### Data for crystals of space group C2/c that contain oxygen: calculated band gaps

We calculated the band gaps of 14 crystals of space group C2/c that contain oxygen with mBJ. The calculations were run in VASP 6.6.1, and the results are collected in the table below. The crystal structures were relaxed beforehand with PBE, a different method from the one used for the values here. The mean atomic mass is not a result of the calculations. It follows directly from the chemical formula.

| crystal | mean atomic mass (u) | band gap (eV) |
|---|---|---|
| Cu2PbO2 | 73.26 | 0.6 |
| Ag3PO4 | 52.32 | 1.7 |
| Ag2PbO2 | 90.99 | 1.9 |
| V2O5 | 25.98 | 2.0 |
| SnO2 | 50.24 | 2.7 |
| MgZnO2 | 30.42 | 3.9 |
| Ta2O5 | 63.13 | 4.3 |
| Si2SnO6 | 30.10 | 4.6 |
| K2GeO3 | 33.14 | 4.7 |
| Si2GeO6 | 24.98 | 5.2 |
| LiTaO3 | 47.18 | 5.6 |
| K2CO3 | 23.03 | 7.4 |
| CO2 | 14.67 | 8.5 |
| SiO2 | 20.03 | 8.5 |

The band gap and the mean atomic mass tend to run in opposite directions here. Where the band gap is larger, the mean atomic mass is mostly lower. One exception is LiTaO3. Its band gap is larger than that of V2O5 (5.6 eV against 2.0 eV), yet its mean atomic mass is higher (47.18 u against 25.98 u).